Crystals of two elements: bulk modulus and band gap

We run the unnamed code with PBEsol+D3(BJ) on 11 crystals of two elements and report their calculated bulk modulus and band gap in the table. We derive the mean atomic mass from the formula, not from the calculations.

```json
[
  {"crystal": "ZnF2 (rutile)", "bulk modulus (GPa)": 113, "band gap (eV)": 3.46, "mean atomic mass (u)": 34.46},
  {"crystal": "Be3N2 (Ia-3)", "bulk modulus (GPa)": 230, "band gap (eV)": 3.24, "mean atomic mass (u)": 11.01},
  {"crystal": "MoPt2 (Immm)", "bulk modulus (GPa)": 330, "band gap (eV)": 0.00, "mean atomic mass (u)": 162.04},
  {"crystal": "HgF2 (fluorite)", "bulk modulus (GPa)": 106, "band gap (eV)": 0.80, "mean atomic mass (u)": 79.53},
  {"crystal": "Rb2S (antifluorite)", "bulk modulus (GPa)": 20, "band gap (eV)": 2.11, "mean atomic mass (u)": 67.67},
  {"crystal": "NiAl (CsCl type)", "bulk modulus (GPa)": 186, "band gap (eV)": 0.00, "mean atomic mass (u)": 42.84},
  {"crystal": "LaN (rock salt)", "bulk modulus (GPa)": 135, "band gap (eV)": 0.00, "mean atomic mass (u)": 76.46},
  {"crystal": "Li2O (antifluorite)", "bulk modulus (GPa)": 92, "band gap (eV)": 4.98, "mean atomic mass (u)": 9.96},
  {"crystal": "Li2Te (antifluorite)", "bulk modulus (GPa)": 31, "band gap (eV)": 2.25, "mean atomic mass (u)": 47.16},
  {"crystal": "K2S (antifluorite)", "bulk modulus (GPa)": 23, "band gap (eV)": 2.49, "mean atomic mass (u)": 36.75},
  {"crystal": "ZnTe (zinc blende)", "bulk modulus (GPa)": 56, "band gap (eV)": 1.42, "mean atomic mass (u)": 96.49}
]
```

A higher mean atomic mass tends to go with a smaller band gap in this set. ZnTe and NiAl run against this tendency: ZnTe has the higher mean atomic mass of the two (96.49 u against 42.84 u), yet its band gap, 1.42 eV, is larger than that of NiAl, 0.00 eV.